The table lists the lattice parameter c, longitudinal speed of sound and Debye temperature of 14 crystals of space group Pmc2_1 that contain germanium, which we calculate with PET-OMat-S in UPET.

\begin{tabular}{lrrr}
\hline
crystal & c (Å) & longitudinal speed of sound (km/s) & elastic Debye temperature (K) \\
\hline
TaVGe4 & 6.40 & 5.287 & 396 \\
VWGe4 & 6.38 & 5.434 & 423 \\
VMoGe4 & 6.37 & 5.804 & 449 \\
Ta2SiGe & 6.37 & 4.813 & 314 \\
ZrCoGe2 & 6.28 & 4.796 & 311 \\
V2SiGe & 6.04 & 6.598 & 497 \\
TiPtGe2 & 5.96 & 4.304 & 265 \\
GaIr2Ge & 5.86 & 4.307 & 284 \\
NiRuGe2 & 5.78 & 5.385 & 396 \\
PdIrGe2 & 5.64 & 4.495 & 306 \\
CoPdGe2 & 5.56 & 4.906 & 339 \\
NiPdSiGe & 5.55 & 5.251 & 365 \\
Co4GeSn & 5.17 & 5.170 & 374 \\
VCo4Ge & 4.97 & 5.814 & 440 \\
\hline
\end{tabular}

Sorting by the lattice parameter c leaves the Debye temperature without any clear pattern. VWGe4 and Ta2SiGe have nearly the same lattice parameter c (6.38 Å and 6.37 Å) but clearly different values of the Debye temperature (423 K and 314 K). The lattice parameter c ranges from 4.97 Å for VCo4Ge to 6.40 Å for TaVGe4.